# Point defects in crystals that contain magnesium: computed substitution energy, change in volume per atom and distance to the site's neighbours

This table holds 17 point defects in crystals that contain magnesium. Its columns give the substitution energy, change in volume per atom and distance to the site's neighbours. All values came from PET-OMat-S+D3(BJ) calculations in UPET.

| crystal | crystal structure | defect | substitution energy (eV) | change in volume (%) | mean distance to neighbours (Å) |
|---|---|---|---|---|---|
| SrMgSe2 | R-3m | Rb-doped, −1.5% biaxial strain in the (0001) plane, cell of 28 atoms | 2.758 | 1.222 | 3.160 |
| Mg4Te2SeS | Amm2 | I-doped, cell of 32 atoms | 1.411 | 3.275 | 2.989 |
| KMgF3 | cubic perovskite | Cs-doped, cell of 35 atoms | 0.682 | 2.277 | 2.929 |
| Mg2TeSe | P-4m2 | I-doped, cell of 32 atoms | 0.311 | 0.637 | 2.921 |
| Mg2Ge | antifluorite | In-doped, cell of 24 atoms | 0.932 | 1.615 | 2.798 |
| MgBr2 | CdI2 type | Se-doped, −0.5% biaxial strain in the (0001) plane, cell of 27 atoms | 2.640 | -0.556 | 2.618 |
| MgCdI2Br2 | Pmm2 | Se-doped, cell of 24 atoms | 1.741 | -2.208 | 2.575 |
| Mg2Zn2HgSe5 | I-4m2 | As-doped, cell of 50 atoms | 2.572 | 0.170 | 2.494 |
| MgCd2S3 | P3m1 | P-doped, cell of 24 atoms | 3.080 | 0.914 | 2.469 |
| Mg2ZnCdO4 | Pmm2 | Bi-doped, cell of 32 atoms | 2.229 | 4.793 | 2.391 |
| MgCdSn2O6 | R3 | Sb-doped, cell of 40 atoms | 1.093 | 0.849 | 2.326 |
| MgZn2S3 | R3m | Cu-doped, cell of 24 atoms | 1.729 | -0.717 | 2.308 |
| MgZn4O5 | I4/mmm | Cu-doped, cell of 50 atoms | 2.159 | -0.192 | 2.152 |
| MgZnO2 | P2 | Cu-doped, cell of 32 atoms | 2.106 | -0.259 | 2.141 |
| Mg3N2 | P6_3/mmc | C-doped, cell of 70 atoms | 4.464 | 0.652 | 2.055 |
| MgZn3O4 | P3m1 | Ga-doped, −2% biaxial strain in the (0001) plane, cell of 32 atoms | -0.068 | 0.903 | 1.898 |
| MgZn2O3 | Cm | Al-doped, cell of 36 atoms | -2.932 | -0.545 | 1.805 |

The highest substitution energy belonged to C-doped Mg3N2. It came to 4.464 eV. The lowest belonged to Al-doped MgZn2O3, at -2.932 eV. Substitution energy and distance to the site's neighbours showed no clear relation in this table. The defects carried no charge. Their energies assumed atoms were exchanged with the pure elements.